Calculations with PET-MAD-S 1.6 in UPET were carried out for 18 crystals that contain germanium, and the resulting maximum zone-centre phonon frequency without LO shift and mean nearest-neighbour distance are collected in the table.

| crystal | structure | max. phonon at Γ, no LO shift (cm⁻¹) | mean nearest-neighbour distance (Å) |
|---|---|---|---|
| Ge2Sn2Se3S | R-3m | 223.42 | 2.866 |
| BaHfGeCl | R3m | 192.67 | 2.865 |
| LiGa2Ge | Heusler | 245.80 | 2.840 |
| Ge6Te2SeS3 | C2/m | 208.60 | 2.646 |
| SiGe5Sb8 | Pm | 342.17 | 2.644 |
| HfTiGe2 | Cmmm | 266.07 | 2.644 |
| TaRuGe | P4/nmm | 268.49 | 2.617 |
| Ge2SnPb5C2 | R3m | 468.28 | 2.579 |
| Pd2GeBi | Cm | 193.55 | 2.575 |
| Ge5Pb | P2_1 | 252.88 | 2.535 |
| Ge3Sn | P3m1 | 273.22 | 2.523 |
| Pt8Si5Ge3 | Pm | 370.50 | 2.443 |
| Si3Ge | Pmc2_1 | 488.41 | 2.366 |
| Si7Ge | Cm | 503.44 | 2.359 |
| CoGe | P2_13 | 293.90 | 2.347 |
| Rb2Ge2H5Br | P4/mmm | 948.12 | 2.322 |
| Si10GeC | Cm | 669.81 | 2.208 |
| Si3GeSnC3 | Cm | 720.88 | 2.001 |

The smallest mean nearest-neighbour distance is obtained for Si3GeSnC3 (2.001 Å) and the largest mean nearest-neighbour distance for Ge2Sn2Se3S (2.866 Å). Where a crystal has a larger mean nearest-neighbour distance than another, its maximum zone-centre phonon frequency without LO shift is in most cases lower. A counterexample is given by SiGe5Sb8 and Ge5Pb. Although SiGe5Sb8 has the larger mean nearest-neighbour distance (2.644 Å against 2.535 Å), a higher maximum zone-centre phonon frequency without LO shift is obtained for it (342.17 cm⁻¹ against 252.88 cm⁻¹). The same is seen when HfTiGe2 is compared with Pd2GeBi. Although the mean nearest-neighbour distance of HfTiGe2 is larger (2.644 Å vs. 2.575 Å), the maximum zone-centre phonon frequency without LO shift of HfTiGe2 is higher, at 266.07 cm⁻¹ compared with 193.55 cm⁻¹ for Pd2GeBi. CoGe and Rb2Ge2H5Br have almost the same mean nearest-neighbour distance (2.347 Å and 2.322 Å), but clearly differ in maximum zone-centre phonon frequency without LO shift (293.90 cm⁻¹ and 948.12 cm⁻¹).